Each row is one of 8 crystals of space group P2/m that contain ruthenium, with its lattice parameter a and density as calculated with LDA in SIESTA 5.4.2. So keep in mind that some of these crystals exist only on paper. Calculations of this kind cannot say whether all of them can be made.

```
crystal,a (Å),density (g/cm³)
Ru3WO8,4.528,8.21
RuMoTe2Se2,5.532,7.95
Al6Cu4IrRu,4.936,7.20
NiIrRu2,4.490,14.82
Al6CoCu4Ru,4.847,6.06
Co4NiCu2Ru,4.299,10.14
Co2Ag3Ru,4.732,10.89
Al6NiCu4Ru,4.843,6.06
```

Nothing in the table has a lattice parameter a above that of RuMoTe2Se2, 5.532 Å, or below that of Co4NiCu2Ru, 4.299 Å. On the whole, lattice parameter a and density pull in opposite directions, in the sense that crystals whose lattice parameter a is larger mostly have a lower density. One exception is RuMoTe2Se2 against Al6NiCu4Ru: RuMoTe2Se2 has the larger lattice parameter a (5.532 Å against 4.843 Å), yet its density is higher, 7.95 g/cm³ against 6.06 g/cm³.